The following table covers 9 crystals of three elements and gives their density and volume per atom as calculated with PBE in VASP 6.6.1. We take the mean atomic mass from the formula. It is not a calculation result.

| crystal | density (g/cm³) | volume per atom (Å³) | mean atomic mass (u) |
|---|---|---|---|
| TbW2Si3 (P4/mmm) | 9.233 | 18.3 | 101.81 |
| La2AsN (R-3m) | 6.440 | 23.6 | 91.69 |
| Al2Ga3Sb3 (R-3m) | 4.708 | 27.7 | 78.55 |
| IrRuSi3 (P6_3mc) | 8.227 | 15.2 | 75.51 |
| ZrHf2S6 (P-31m) | 4.714 | 25.1 | 71.17 |
| RuBrF2 (P4mm) | 5.186 | 17.5 | 54.74 |
| TaSi5B2 (I4/mmm) | 4.122 | 17.3 | 42.87 |
| Al4B3Sb (Pm) | 3.859 | 14.1 | 32.76 |
| Si2GeO6 (C2) | 3.044 | 13.6 | 24.98 |

The volume per atom and the mean atomic mass mostly increase together across the table. Compare Al2Ga3Sb3 and TbW2Si3. The volume per atom of Al2Ga3Sb3 is larger, 27.7 Å³ against 18.3 Å³, yet its mean atomic mass of 78.55 u is lower than the 101.81 u of TbW2Si3. At 27.7 Å³, the volume per atom of Al2Ga3Sb3 is the largest in the set. Si2GeO6 has the smallest, 13.6 Å³.